Results for crystals that contain barium: density and density of states near the Fermi level

Calculations with PBEsol in VASP gave the density and density of states near the Fermi level shown below for 9 crystals that contain barium. Unlike the other columns, the mean atomic mass is fixed by the formula alone.

| crystal | density (g/cm³) | DOS within 0.2 eV of the Fermi level (states/eV per atom) | mean atomic mass (u) |
|---|---|---|---|
| BaAlSi (P-6m2) | 4.0 | 0.583 | 64.1 |
| BaLaSi4 (P2/m) | 4.7 | 0.494 | 64.8 |
| Ba2NiMoS6 (Fm-3m) | 5.0 | 0.647 | 62.2 |
| Ba3Zr3In2C2 (P-4m2) | 6.3 | 0.555 | 93.9 |
| Ba2TiMoO6 (P4/mmm) | 6.7 | 0.261 | 51.4 |
| BaSrNbPbO6 (Pmmm) | 6.8 | 0.060 | 62.1 |
| Ba2TiRuO6 (Pmm2) | 6.9 | 0.393 | 52.0 |
| Ba2CuHgO4 (P4/mmm) | 6.9 | 0.089 | 75.3 |
| BaAg2AsP (I4mm) | 7.0 | 0.370 | 91.8 |

Most crystals with a higher density of states near the Fermi level show a lower density. One exception is BaAg2AsP against BaSrNbPbO6: BaAg2AsP has the higher density of states near the Fermi level (0.370 states/eV per atom against 0.060 states/eV per atom), yet its density is higher (7.0 g/cm³ against 6.8 g/cm³). For the 4 crystals that contain oxygen, the mean density is 6.8 g/cm³, compared with 5.4 g/cm³ for the others.